For 13 crystals that contain indium, the table gives the transverse speed of sound and band gap as calculated in Quantum ESPRESSO at the PBEsol level.

```
crystal           structure  transverse speed of sound (km/s)  band gap (eV)
ScZnInO4                R3m                               3.1          1.833
Sc4InN5                I4/m                               5.2          0.933
Y3InN4                 R-3m                               3.9          0.853
Y2ScInN4               R-3m                               4.1          0.761
YInS2                   R3m                               2.2          0.596
Y3Sc2InN6             P-3m1                               4.4          0.415
GaIn3Sb4               Amm2                               1.9          0.000
In2AsP                 P3m1                               2.3          0.000
ScInO3     cubic perovskite                               2.8          0.000
InAs            zinc blende                               2.1          0.000
InN               rock salt                               3.5          0.000
InAg3            Cu3Au type                               1.6          0.000
In7As6P                 R3m                               2.2          0.000
```

Sc4InN5 has the highest transverse speed of sound in the table, 5.2 km/s, and InAg3 has the lowest transverse speed of sound, 1.6 km/s. The band gap and the transverse speed of sound tend to rise together: a larger band gap usually comes with a higher transverse speed of sound.

YInS2 and InN go against this tendency. YInS2 has the larger band gap (0.596 eV against 0.000 eV), yet its transverse speed of sound is lower: 2.2 km/s against 3.5 km/s. Also compare ScZnInO4 with Y3Sc2InN6. Although the band gap of ScZnInO4 is larger (1.833 eV versus 0.415 eV), its transverse speed of sound is lower (3.1 km/s versus 4.4 km/s).